We calculate mean nearest-neighbour distance and minimum direct gap for 11 single layers that contain sulfur with PBEsol, running SIESTA, and list the results below.

```
crystal     mean nearest-neighbour distance (Å)  minimum direct gap (eV)
Mo2Se3S                                    2.47                      1.6
TiSn2S6                                    2.50                      0.9
ZrSn2S6                                    2.57                      1.3
Pt3Se5S                                    2.47                      1.5
ZrSnS4                                     2.56                      1.4
Ga2Tl2Se3S                                 2.57                      1.1
SnPb3Se2S2                                 2.74                      1.4
PtS2                                       2.38                      1.9
Ge3SnSe2S2                                 2.52                      1.0
HfSn2S6                                    2.56                      1.4
Mo3Se5S                                    2.45                      0.6
```

For this set, knowing the minimum direct gap tells us little about the mean nearest-neighbour distance. PtS2 has the largest minimum direct gap in the table, at 1.9 eV, and Mo3Se5S the smallest, at 0.6 eV.